A table of layer spacing and minimum direct gap for sheets that contain tungsten

The following table gives calculated values for the layer spacing and minimum direct gap of 7 sheets that contain tungsten. The calculations were carried out in CP2K 2026.2 with optB88-vdW.

```
crystal       form  layer spacing (Å)  minimum direct gap (eV)
WS2       3 layers              6.281                     1.77
W2Se3S    2 layers              6.559                     1.47
WSe2      3 layers              6.676                     1.46
W2SeS3    2 layers              6.354                     1.39
WMoSe4    2 layers              6.668                     1.35
WTe2      3 layers              7.215                     0.91
WMoBr4O4  2 layers              8.524                     0.79
```

Among these crystals, the minimum direct gap is largest for WS2 and smallest for WMoBr4O4, with values of 1.77 eV and 0.79 eV respectively. When we compare minimum direct gap and layer spacing, we find that they tend to move in opposite directions: a larger minimum direct gap mostly goes with a smaller layer spacing.

Not every crystal fits this picture. For W2Se3S the minimum direct gap is 1.47 eV, which is larger than the 1.39 eV of W2SeS3, but for W2SeS3 the layer spacing is 6.354 Å, and that of W2Se3S, 6.559 Å, is larger. It is useful to divide the table into two groups. For the 3 crystals that contain sulfur, the mean minimum direct gap is 1.54 eV. For the other crystals it is 1.13 eV.